Calculated defect formation energy and maximum shift of a host atom for point defects in crystals that contain antimony

The defect formation energy and maximum shift of a host atom given here for 7 point defects in crystals that contain antimony were obtained by calculation, using PBE as implemented in VASP 6.6.1.

| crystal | crystal structure | defect | defect formation energy (eV) | max. shift of a host atom (Å) |
|---|---|---|---|---|
| CoSbS | P2_13 | S interstitial, cell of 25 atoms | 3.3 | 1.508 |
| RuSb2 | Pnnm | Ru interstitial, cell of 25 atoms | 2.7 | 0.459 |
| GaInSbAs | P3m1 | Ga vacancy (next to 4 As), cell of 31 atoms | 2.5 | 0.510 |
| Li4VSbO6 | C2 | O interstitial, cell of 37 atoms | 1.7 | 0.930 |
| In4Sb3P | Pmm2 | In-on-P antisite, cell of 32 atoms | 1.3 | 0.294 |
| Sb2Se3 | – | Se vacancy (site 2 of 3), sheet, cell of 29 atoms | 1.3 | 0.323 |
| Ga5Sb2As3 | Cm | Ga-on-Sb antisite (site 2 of 2), cell of 30 atoms | 1.2 | 0.179 |

Crystals with a larger maximum shift of a host atom mostly have a higher defect formation energy as well, though not in every case. Not every pair follows the trend. The O interstitial in Li4VSbO6, whose maximum shift of a host atom is larger than that of the Ru interstitial in RuSb2 (0.930 Å versus 0.459 Å), has a defect formation energy of 1.7 eV, which is lower than the 2.7 eV found for the Ru interstitial in RuSb2.

The defects are neutral, and their energies are for atoms exchanged with the pure elements.